Calculations with PBEsol in CP2K supply the formation energy, band gap and mean nearest-neighbour distance of 7 crystals of space group I4_1/a that contain oxygen, and these values make up the table below.

| crystal | formation energy (eV/atom) | band gap (eV) | mean nearest-neighbour distance (Å) |
|---|---|---|---|
| HfTiO4 | -3.42 | 3.207 | 1.8960 |
| ScNbO4 | -3.14 | 3.274 | 1.9348 |
| LuVO4 | -3.03 | 2.494 | 1.8232 |
| YNbO4 | -3.24 | 3.764 | 1.9535 |
| BiVO4 | -1.94 | 2.194 | 1.8493 |
| ZrHfO4 | -3.61 | 4.255 | 2.0518 |
| MoPbO4 | -1.86 | 2.499 | 1.9301 |

On the whole, crystals with a larger band gap also have a larger mean nearest-neighbour distance. The tendency does not hold in every case. Compare HfTiO4 and MoPbO4: the former has the larger band gap (3.207 eV against 2.499 eV), but its mean nearest-neighbour distance is smaller (1.8960 Å against 1.9301 Å). The mean nearest-neighbour distance ranges from 1.8232 Å for LuVO4 to 2.0518 Å for ZrHfO4. The band gaps obtained with PBEsol usually fall below the measured values.